Calculated distance to the site's neighbours and change in volume per atom for niobium-doped crystals

The distance to the site's neighbours and change in volume per atom of 8 niobium-doped crystals are tabulated below. I obtained them from calculations with PET-OMat-S, carried out in UPET 0.3.1.

| crystal | crystal structure | defect | mean distance to neighbours (Å) | change in volume (%) |
|---|---|---|---|---|
| HfTi2Pt4Sb4 | I-42m | Nb-doped, cell of 44 atoms | 2.682 | 0.32 |
| TiAu | P4/nmm | Nb-doped, cell of 32 atoms | 3.018 | 0.34 |
| TiTaSi4 | F222 | Nb-doped, cell of 36 atoms | 2.871 | 0.38 |
| WMo2 | C2/m | Nb-doped, cell of 36 atoms | 2.766 | 0.39 |
| Ti2MoSi6 | C222 | Nb-doped, cell of 36 atoms | 2.691 | 0.86 |
| WS3 | ReO3 type | Nb-doped, cell of 32 atoms | 2.385 | 1.01 |
| ZrHfTi2O8 | Pmm2 | Nb-doped, cell of 24 atoms | 2.032 | 1.90 |
| CrC | rock salt | Nb-doped, cell of 32 atoms | 2.132 | 2.86 |

I see a tendency for the change in volume per atom to run against the distance to the site's neighbours: where the distance to the site's neighbours is larger, the change in volume per atom is mostly smaller. I find that Nb-doped TiTaSi4 and Nb-doped HfTi2Pt4Sb4 break the tendency. Nb-doped TiTaSi4 has the larger distance to the site's neighbours (2.871 Å to 2.682 Å), while its change in volume per atom, 0.38 %, is larger than that of Nb-doped HfTi2Pt4Sb4, 0.32 %.